Calculated elastic constant C11 and Grüneisen parameter of crystals that contain palladium

The values below are elastic constant C11 and Grüneisen parameter of 7 crystals that contain palladium, computed with LDA as implemented in VASP.

```
crystal,C11 (GPa),Grüneisen parameter at 300 K
Pd3Pb (Cu3Au type),231,2.55
LiPd2Sn (Heusler),143,2.07
BePd (CsCl type),280,1.94
CaPd (CsCl type),85,1.81
Li2PdSb (F-43m),100,1.74
Be5Pd (F-43m),372,1.54
Li2AlPd (F-43m),104,1.46
```

In this table, Grüneisen parameter and elastic constant C11 show no clear relation. The largest Grüneisen parameter in the table belongs to Pd3Pb (2.55), the smallest to Li2AlPd (1.46).